## A table of formation energy and lattice thermal conductivity at 300 K for crystals of two elements

For 10 crystals of two elements, the formation energy and lattice thermal conductivity at 300 K were calculated with PET-MAD-S 1.6+D3(BJ) using UPET 0.3.1, and the results are given below.

| crystal | structure | formation energy (eV/atom) | lattice thermal conductivity at 300 K (W/(m K)) |
|---|---|---|---|
| SiC | wurtzite | −0.35 | 498.1 |
| AlAs | zinc blende | −0.60 | 90.8 |
| Na2Se | antifluorite | −1.30 | 5.9 |
| Li2Te | antifluorite | −1.22 | 10.9 |
| AsP5 | Cm | 0.04 | 19.2 |
| Na2S | antifluorite | −1.36 | 9.2 |
| CdCl2 | R-3m | −1.42 | 2.6 |
| MgTe | rock salt | −1.02 | 6.8 |
| HfSe2 | CdI2 type | −1.55 | 6.0 |
| SiC | P6_3mc | −0.36 | 379.3 |

Crystals with a higher formation energy mostly have a higher lattice thermal conductivity at 300 K as well. An exception is AsP5, whose formation energy of 0.04 eV/atom is higher than that of SiC (P6_3mc) (−0.36 eV/atom), while its lattice thermal conductivity at 300 K, 19.2 W/(m K), is lower than that of SiC (P6_3mc), 379.3 W/(m K).